Computed ionisation energy, band gap and electron affinity of films with (110) faces

The table lists 8 films with (110) faces with their ionisation energy, band gap and electron affinity, calculated with AM05 in SIESTA. Before these calculations, the crystal structures had been relaxed with PBE.

| crystal | crystal structure | film | ionisation energy (eV) | band gap (eV) | electron affinity (eV) |
|---|---|---|---|---|---|
| Ge(110) | diamond | 8.1 Å, H-capped | 4.35 | 1.0 | 3.38 |
| MgO(110) | zinc blende | 6.5 Å | 5.27 | 2.9 | 2.36 |
| GeSn(110) | zinc blende | 11.0 Å, H-capped | 4.33 | 0.3 | 3.98 |
| InCuSe2(110) | I-42d | 8.3 Å | 4.94 | 0.7 | 4.21 |
| SiO2(110) | I-4 | 12.5 Å | 8.15 | 3.9 | 4.25 |
| GaAgSe2(110) | I-42d | 4.3 Å | 5.96 | 2.3 | 3.67 |
| ZnSe(110) | zinc blende | 6.1 Å | 5.78 | 2.2 | 3.58 |
| GePb(110) | zinc blende | 4.6 Å | 4.23 | 0.4 | 3.82 |

Among these crystals, GePb(110) has the lowest ionisation energy, 4.23 eV, while that of SiO2(110) is highest, 8.15 eV. The ionisation energy and the band gap tend to rise together: a higher ionisation energy usually means a larger band gap. For GeSn(110) and GePb(110), the ionisation energy is 4.33 eV and 4.23 eV, and the band gap is 0.3 eV and 0.4 eV. Here the crystal with the higher ionisation energy has the smaller band gap, against the tendency. The 3 crystals that contain germanium have a mean ionisation energy of 4.30 eV, the others one of 6.02 eV.